**Computed shear modulus, longitudinal speed of sound and Poisson's ratio for crystals that contain scandium**

Here are the shear modulus, longitudinal speed of sound and Poisson's ratio of 11 crystals that contain scandium. None of these values is taken from experiment: each comes from my own PET-OMat-S calculation in UPET.

```
crystal         structure  shear modulus (GPa)  longitudinal speed of sound (km/s)  Poisson's ratio
Sc3B5N8                C2                 55.7                               7.781            0.284
Sc3Al3In5BN12        P31m                 60.8                               6.696            0.317
ScIn3          Cu3Au type                 17.7                               3.358            0.352
Sc5InN6               R32                 70.8                               7.672            0.301
Sc2Au2GeSn          P-4m2                 37.5                               3.997            0.310
Sc3GaN4              Cmmm                119.2                               8.500            0.242
Sc3PbB              Pm-3m                 68.4                               5.521            0.175
Y2ScN3               Immm                123.7                               7.833            0.198
YSc2In3N6              C2                 94.8                               6.656            0.257
YSc3Pt4Bi4          P-43m                 44.8                               3.706            0.281
ScAl3In2N6             Cm                 72.5                               7.288            0.295
```

Crystals with a higher longitudinal speed of sound mostly have a higher shear modulus as well. One counterexample is Sc3B5N8 compared with YSc2In3N6. Its longitudinal speed of sound is higher (7.781 km/s versus 6.656 km/s), while its shear modulus is lower (55.7 GPa versus 94.8 GPa).

Averaged over the 7 crystals that contain nitrogen, the longitudinal speed of sound is 7.489 km/s. The remaining crystals average 4.146 km/s. Although Sc3B5N8 and Y2ScN3 have nearly equal longitudinal speeds of sound, 7.781 km/s and 7.833 km/s, their shear moduli of 55.7 GPa and 123.7 GPa are clearly different. The longitudinal speed of sound ranges from 3.358 km/s for ScIn3 up to 8.500 km/s for Sc3GaN4.